### A table of volume per atom, shear modulus, bulk modulus and density for crystals that contain zinc

Below you will find 15 crystals that contain zinc, together with their volume per atom, shear modulus, bulk modulus and density. These numbers were calculated using UPET and PET-MAD-S 1.6.

```
crystal,volume per atom (Å³),shear modulus (GPa),bulk modulus (GPa),density (g/cm³)
Mg2ZnCdSe4 (Pm),26.01,19,50.54,4.328
Zn3Cd2Te4Se (Imm2),29.82,20,44.73,5.626
ZnAl2P2I2 (P1),27.55,17,25.36,3.747
Ba3ZnP2S (P4/mmm),33.38,16,37.64,4.060
ZnHg2Te3 (Cc),32.93,16,42.10,7.138
ZrZn2Cu4GeS8 (Amm2),19.19,25,77.66,4.356
Zn2Al3InSe8 (C2),24.93,26,41.93,4.560
MgHfZn4 (F-43m),16.11,31,86.49,7.977
Zn2Cd2HgS5 (Cm),22.98,21,64.13,5.177
Zn2HgTe2Se (Imm2),28.75,21,47.34,6.407
ScZn2CuS4 (I-42m),20.23,23,74.21,3.770
ZnHg2Te3 (Imm2),32.95,16,41.96,7.133
Zn4Cd8Te4Se5S3 (P1),27.75,17,49.28,5.391
Ti2ZnCdSe2C2 (Pmm2),18.49,24,87.52,5.113
ZnAg (CsCl type),15.57,20,88.96,9.241
```

Among the crystals in the table, 5 contain tellurium. Their mean shear modulus is 18 GPa, whereas the mean for the others is 22 GPa. Broadly speaking, where the volume per atom is larger, the shear modulus is lower. Compare Zn2Al3InSe8 with ZnAg. Although Zn2Al3InSe8 has the larger volume per atom of the two (24.93 Å³ and 15.57 Å³), its shear modulus of 26 GPa is higher than the 20 GPa of ZnAg.